## Data set on crystals of space group P4_2/mnm, with band gap, density and lattice parameter a

WC calculations in GPAW 26.7.0 gave the band gap, density and lattice parameter a listed here for 8 crystals of space group P4_2/mnm. As is usual for WC, the band gaps here are expected to be smaller than measured.

| crystal | band gap (eV) | density (g/cm³) | a (Å) |
|---|---|---|---|
| WSe2 | 0.000 | 9.001 | 6.157 |
| WO2 | 0.000 | 10.896 | 4.958 |
| FeF2 | 0.295 | 4.348 | 4.650 |
| SnO2 | 0.997 | 6.887 | 4.761 |
| TiO2 | 1.851 | 4.258 | 4.597 |
| ZrO2 | 3.602 | 5.400 | 4.841 |
| HfO2 | 3.832 | 9.289 | 4.837 |
| BeO | 6.911 | 2.853 | 4.639 |

In most pairs of crystals, the one with the higher density also had the larger lattice parameter a. Against this tendency, WO2 had a higher density than WSe2 (10.896 g/cm³ and 9.001 g/cm³) but a smaller lattice parameter a (4.958 Å and 6.157 Å). Of the crystals listed, WSe2 had the largest lattice parameter a, 6.157 Å, and TiO2 the smallest lattice parameter a, 4.597 Å. Going down the group in TiO2 4.597 Å, ZrO2 4.841 Å, HfO2 4.837 Å, the lattice parameter a followed no single direction.